# Log entry: transverse speed of sound, Young's modulus and longitudinal speed of sound of crystals of three elements

I calculated the transverse speed of sound, Young's modulus and longitudinal speed of sound of 19 crystals of three elements with PET-OMAD-S+D3(BJ) in UPET, and the table below lists the results.

| crystal | structure | transverse speed of sound (km/s) | Young's modulus (GPa) | longitudinal speed of sound (km/s) |
|---|---|---|---|---|
| Mg4Te3Se | Pmm2 | 1.628 | 28.1 | 3.727 |
| Cd4Se3S | P-43m | 1.544 | 37.5 | 3.667 |
| ZnCd3Se4 | Cm | 1.641 | 42.9 | 3.683 |
| BiPS4 | I-4 | 1.945 | 46.9 | 3.797 |
| ZnHgSe2 | P3m1 | 1.599 | 49.7 | 3.428 |
| In5BiSb4 | R3m | 1.771 | 50.5 | 3.304 |
| ZnIn2Se4 | Ama2 | 1.863 | 51.4 | 3.406 |
| AlIn2Sb3 | C222_1 | 1.997 | 56.9 | 3.769 |
| In4As3P | Amm2 | 2.177 | 69.3 | 4.173 |
| AlIn2As3 | P3m1 | 2.293 | 71.7 | 4.371 |
| GaInAs2 | Pmn2_1 | 2.271 | 75.7 | 4.242 |
| NaLi2As | Heusler | 3.227 | 76.4 | 5.179 |
| GaAlP2 | R3m | 3.625 | 112.3 | 6.577 |
| ScIn2N3 | Cmc2_1 | 2.672 | 116.0 | 5.812 |
| MgSnN2 | I-42d | 3.361 | 153.6 | 6.366 |
| AlIn3N4 | Pmm2 | 3.070 | 160.3 | 6.031 |
| Zr2SiN4 | I-42d | 3.940 | 210.9 | 7.519 |
| TiSi3C4 | P3m1 | 5.636 | 279.7 | 10.021 |
| WMo2Si6 | C222 | 4.356 | 364.5 | 7.333 |

WMo2Si6 has the highest Young's modulus in the table (364.5 GPa), and Mg4Te3Se has the lowest Young's modulus (28.1 GPa). As a rough rule, a higher transverse speed of sound comes with a higher Young's modulus in these crystals. GaAlP2 and AlIn3N4 do not fit the trend: transverse speed of sound 3.625 km/s against 3.070 km/s, yet Young's modulus 112.3 GPa against 160.3 GPa, so the Young's modulus of GaAlP2 is lower. The same kind of break shows up for ZnCd3Se4 and ZnHgSe2. With 1.641 km/s, ZnCd3Se4 has a higher transverse speed of sound than ZnHgSe2 with 1.599 km/s, but ZnCd3Se4 ends up with the lower Young's modulus, 42.9 GPa versus 49.7 GPa.